The table lists the Debye temperature and heat capacity at 300 K of 9 crystals with the zinc-blende structure, calculated with PBEsol in Quantum ESPRESSO.

| crystal | elastic Debye temperature (K) | isobaric heat capacity at 300 K (J/(K·mol of atoms)) |
|---|---|---|
| TiN | 647.83 | 18.7 |
| GaAs | 332.91 | 23.3 |
| InP | 293.08 | 22.6 |
| InSb | 192.91 | 24.2 |
| CuI | 187.32 | 24.6 |
| CdSe | 182.23 | 24.1 |
| GePb | 163.65 | 24.3 |
| CdTe | 160.16 | 24.4 |
| HgTe | 136.19 | 24.6 |

The highest Debye temperature was found for TiN, at 647.83 K. The lowest Debye temperature belonged to HgTe, at 136.19 K. Heat capacity at 300 K and Debye temperature tended to move in opposite directions: where the heat capacity at 300 K was higher, the Debye temperature was mostly lower. CuI was an exception when compared with GePb. Its heat capacity at 300 K was higher, 24.6 J/(K·mol of atoms) against 24.3 J/(K·mol of atoms), and yet its Debye temperature was higher, 187.32 K against 163.65 K.